Computed maximum atomic spin moment, volume per atom and formation energy for crystals of three elements

For 16 crystals of three elements, the table gives the maximum atomic spin moment, volume per atom and formation energy obtained from PBE calculations in VASP 6.6.1.

| crystal | max. spin moment of an atom (μB) | volume per atom (Å³) | formation energy (eV/atom) |
|---|---|---|---|
| GdB2C2 (P4/mbm) | 6.74 | 10.6 | -0.499 |
| DyPdBi (half-Heusler) | 4.64 | 25.9 | -0.862 |
| Mn3AlPt12 (P-6m2) | 3.75 | 15.1 | -0.393 |
| VMn5As4 (Cmc2_1) | 3.12 | 14.6 | -0.179 |
| Na3FeAs2 (Ibam) | 2.85 | 23.2 | -0.331 |
| YCo4B (P6/mmm) | 1.66 | 12.3 | -0.301 |
| Ti3V3Sn5 (P6_3/mmc) | 1.36 | 18.8 | -0.124 |
| Al6Co2Mo3 (P-1) | 1.10 | 14.3 | -0.134 |
| Cs2VP2 (Ibam) | 1.09 | 34.8 | -0.506 |
| Ti3Co3B (Fd-3m) | 1.04 | 12.7 | -0.323 |
| Lu2CoC4 (Ibam) | 0.38 | 12.2 | -0.303 |
| Y2Ni12P7 (P-6) | 0.00 | 12.4 | -0.784 |
| TaFeGe (Pnma) | 0.00 | 14.2 | -0.311 |
| Y5GaCo5 (Cmcm) | 0.00 | 19.2 | -0.300 |
| Y2Ni5Cu5 (Pmmm) | 0.00 | 14.2 | -0.277 |
| VRh2As12 (C2/c) | 0.00 | 19.0 | -0.215 |

In this table, the maximum atomic spin moment and the formation energy show no clear relation.